**Table of band gap, mean nearest-neighbour distance and surface energy for films that contain zinc**

For 12 films that contain zinc, the table gives the band gap, mean nearest-neighbour distance and surface energy calculated with PBE in CP2K.

```
crystal          crystal structure    film  band gap (eV)  mean nearest-neighbour distance (Å)  surface energy (J/m²)
Sr2ZnWO6(010)               P2_1/c   5.6 Å            3.1                                 1.95                    0.8
ZnO(001)                 rock salt  10.7 Å            0.6                                 2.16                    0.6
ZnCdO2(110)                 P4/mmm  11.5 Å            0.0                                 2.22                    0.4
ZnHgS2(11-20)                 P3m1   3.9 Å            2.3                                 2.33                    0.2
CdZnS2(11-20)                  R3m   8.0 Å            1.9                                 2.37                    0.3
ZnSe(110)              zinc blende  12.2 Å            1.6                                 2.45                    0.3
ZnSnAsP(11-20)                 R3m   4.1 Å            1.2                                 2.45                    0.4
ZnNi(110)                   P4/mmm   7.7 Å            0.0                                 2.49                    1.6
ZnCdTeSe(11-20)                R3m   8.6 Å            1.5                                 2.55                    0.2
ZnAl4Pd(100)                  I422  12.4 Å            0.0                                 2.57                    1.0
LiZn(111)                    Fd-3m  10.5 Å            0.0                                 2.61                    1.3
Sc2ZnPt(110)               Heusler   4.6 Å            0.0                                 2.67                    1.2
```

As a rule, a higher surface energy goes with a smaller band gap in this table, though not in every case. Not every pair follows this. For Sr2ZnWO6(010), the surface energy is higher than for ZnCdTeSe(11-20) (0.8 J/m² against 0.2 J/m²), but the band gap is larger (3.1 eV against 1.5 eV).